# Crystals of three elements: elastic constant C12, Debye temperature and Young's modulus

The table below lists the elastic constant C12, Debye temperature and Young's modulus of 12 crystals of three elements, all calculated with MACE-MPA-0 in MACE.

```
crystal	structure	C12 (GPa)	elastic Debye temperature (K)	Young's modulus (GPa)
In2CuSn3	P6_3/mmc	36.9	143.6	30.4
Mg6Sb3As	R-3m	27.7	246.5	45.9
Li6BiAs	P4/mmm	-10.2	319.9	59.2
NiIrSi4	P4/mmm	134.2	332.4	111.8
Sc3PbB	Pm-3m	23.8	376.3	131.2
HfW2N3	I4/mmm	310.1	377.6	253.6
CdFeCo2	P4/mmm	105.5	389.2	177.1
Mn2FeGe	F-43m	117.3	422.6	180.5
Al3CuRu	I4mm	125.9	491.0	192.9
Co4Ni3Mo	P-4m2	162.8	516.3	290.0
CaNbO3	cubic perovskite	99.1	538.4	177.4
Co3RhSi4	R3	152.2	597.9	302.0
```

Of all the crystals in the table, HfW2N3 has the highest elastic constant C12, 310.1 GPa, and Li6BiAs the lowest, -10.2 GPa. A higher elastic constant C12 mostly goes together with a higher Young's modulus in this table, although some crystals depart from this. NiIrSi4 is an exception: its elastic constant C12 is higher than that of CaNbO3 (134.2 GPa against 99.1 GPa), yet its Young's modulus is lower, 111.8 GPa against 177.4 GPa.